### A look at the maximum zone-centre phonon frequency without LO shift and volume per atom of crystals of two elements

What follows is a table of maximum zone-centre phonon frequency without LO shift and volume per atom for 10 crystals of two elements, all of it calculated with PET-MAD-S 1.6 in UPET.

```
crystal	structure	max. phonon at Γ, no LO shift (cm⁻¹)	volume per atom (Å³)
TiSi	Cmmm	364.1	14.52
ZrAl	P4/mmm	293.8	19.21
Hf2Nb3	Fmmm	176.1	19.64
SiGe3	P3m1	392.3	22.14
Zr3Sn	I4/mmm	219.8	22.23
Si3Sn	R3m	471.5	23.55
SrAl2	cubic Laves	265.8	23.56
Hg3P2	Pn-3m	189.4	24.75
Na2Se3	Cmc2_1	253.8	24.84
LaAl6	Pm-3m	585.6	31.65
```

There is no obvious pattern connecting the volume per atom with the maximum zone-centre phonon frequency without LO shift in this set.